**Surface energy, mean nearest-neighbour distance and density of states near the Fermi level across films with (110) faces that contain carbon**

Table entries give the surface energy, mean nearest-neighbour distance and density of states near the Fermi level for 7 films with (110) faces that contain carbon. These values come from PBEsol calculations carried out in Quantum ESPRESSO.

```
crystal	crystal structure	film	surface energy (J/m²)	mean nearest-neighbour distance (Å)	DOS within 0.2 eV of the Fermi level (states/eV per atom)
NbC(110)	zinc blende	10.2 Å	2.20	2.0368	0.48
TiTaVC3(110)	I4mm	8.6 Å	1.60	2.0465	0.35
NbWC2(110)	P4/mmm	8.8 Å	1.53	2.1257	0.53
HfTiNbC3(110)	I4mm	6.7 Å	1.73	2.1511	0.25
Hf2CN(110)	P4/mmm	9.1 Å	1.77	2.2010	0.19
HfTaC2(110)	P4/mmm	6.8 Å	1.80	2.2037	0.27
Zr4TaC5(110)	I4/mmm	9.2 Å	1.74	2.2358	0.20
```

- The table shows a tendency for the mean nearest-neighbour distance to decrease as the density of states near the Fermi level increases.
- The tendency does not hold for NbWC2(110) and NbC(110): NbWC2(110) has the higher density of states near the Fermi level, 0.53 states/eV per atom against 0.48 states/eV per atom, but a larger mean nearest-neighbour distance, 2.1257 Å against 2.0368 Å.
- The 3 crystals that contain niobium have a mean density of states near the Fermi level of 0.42 states/eV per atom. For the others, the mean is 0.25 states/eV per atom.